# Change in volume per atom and distance to the site's neighbours for point defects in crystals that contain manganese: calculated values

Below, the change in volume per atom and distance to the site's neighbours are listed for 11 point defects in crystals that contain manganese. These values were obtained from calculations with PET-OMat-S in UPET.

```
crystal  crystal structure                                                               defect  change in volume (%)  mean distance to neighbours (Å)
TiMn2             P6_3/mmc                                                             8.33% Hf                  0.96                             2.85
MnTe2                 Pa-3                                            V-doped, cell of 24 atoms                  2.91                             2.71
MnNiSb        half-Heusler                                           Pt-doped, cell of 24 atoms                  2.30                             2.66
Ti2MnFe             P4/mmm  Ru-doped, +1.5% biaxial strain in the (001) plane, cell of 32 atoms                  0.46                             2.63
MnFeNi2             P4/mmm                                                               25% Cu                  0.65                             2.57
MnNi3           Cu3Au type                                           Mo-doped, cell of 32 atoms                  0.78                             2.52
Mn2SeS                R-3m                                            P-doped, cell of 28 atoms                 -4.44                             2.46
MnFe2Si            Heusler                                           Cu-doped, cell of 32 atoms                 -0.40                             2.44
MnB2                P6/mmm                                           Ti-doped, cell of 24 atoms                  2.17                             2.31
MnNiP                P-62m                                                             11.1% Cu                  0.55                             2.30
Mn2AlB2               Cmmm                                           Mo-doped, cell of 25 atoms                  2.79                             2.24
```

The distance to the site's neighbours ranges from 2.24 Å for Mo-doped Mn2AlB2 to 2.85 Å for TiMn2 with 8.33% Hf. No clear tendency is found when the change in volume per atom is compared with the distance to the site's neighbours in this set.